Below are the bulk modulus, Young's modulus and density of 17 crystals that contain tellurium. All values were calculated with PBEsol+D3 using SIESTA 5.4.2.

\begin{tabular}{lrrrr}
\hline
crystal & structure & bulk modulus (GPa) & Young's modulus (GPa) & density (g/cm³) \\
\hline
P2Te2Se & R-3m & 51.85 & 83.2 & 5.59 \\
AsPTe3 & P2/m & 49.28 & 73.5 & 6.22 \\
Zn3Te2S & I-4m2 & 73.11 & 65.1 & 5.57 \\
Ga4TeSe2S & P3m1 & 33.40 & 51.0 & 5.05 \\
Ga2TeSe & R3m & 34.26 & 47.8 & 5.35 \\
Ga2TeSe & P3m1 & 30.11 & 46.2 & 5.34 \\
ZnCdTe2 & R3m & 51.91 & 46.1 & 5.86 \\
ZnCdTe2 & P3m1 & 51.64 & 44.2 & 5.81 \\
In2TeSe & R3m & 32.03 & 40.4 & 5.74 \\
Mg4TeS3 & P3m1 & 53.10 & 39.5 & 2.69 \\
Mg4TeSe3 & P-43m & 49.04 & 39.0 & 3.47 \\
Cd4TeSe3 & P-43m & 57.86 & 38.2 & 5.84 \\
Cd4TeS3 & P3m1 & 66.22 & 36.3 & 5.41 \\
Cd5TeSe2S2 & I-4m2 & 64.37 & 36.2 & 5.66 \\
Cd4Te3S & Pmm2 & 49.65 & 33.9 & 5.82 \\
GaIn3Te4 & P3m1 & 23.49 & 33.9 & 5.81 \\
Mg2TeSe & Pmn2\_1 & 44.68 & 33.6 & 3.63 \\
\hline
\end{tabular}

Of all entries, Zn3Te2S has the highest bulk modulus, at 73.11 GPa, and GaIn3Te4 the lowest, at 23.49 GPa. Across the table, knowing the bulk modulus of a crystal says little about its density. Bulk modulus averages 30.31 GPa among the 4 crystals that contain gallium and 53.44 GPa among the others.